Calculated values of change in volume per atom and density of states near the Fermi level for 9 point defects in crystals that contain oxygen are collected in the table. All calculations used PBEsol and were run in the unnamed plane-wave code.

| crystal | crystal structure | defect | change in volume (%) | DOS within 0.4 eV of the Fermi level (states/eV per atom) |
|---|---|---|---|---|
| BaRuO3 | cubic perovskite | Pb-doped, cell of 35 atoms | -0.436 | 0.65 |
| CdO | rock salt | 6.25% As | 4.321 | 0.23 |
| NaNiO2 | C2/m | 5.56% N | -0.399 | 0.32 |
| ReWO6 | Pmma | 8.33% As | 4.272 | 0.20 |
| IrO2 | P4_2/mnm | F-doped, cell of 24 atoms | 1.102 | 0.45 |
| BaBiO3 | R-3 | Sn-doped, cell of 30 atoms | -2.287 | 0.12 |
| SrCuO2 | P4/mmm | 12.5% Sb | 2.696 | 0.17 |
| Ba2YCu3O7 | Pmmm | 16.7% In | 4.229 | 0.20 |
| Ca3InO | Pm-3m | 4.17% Na | -0.103 | 0.55 |

Between the change in volume per atom and the density of states near the Fermi level of these crystals there is no clear connection. At the top of the density of states near the Fermi level scale stands Pb-doped BaRuO3 with 0.65 states/eV per atom, at the bottom Sn-doped BaBiO3 with 0.12 states/eV per atom.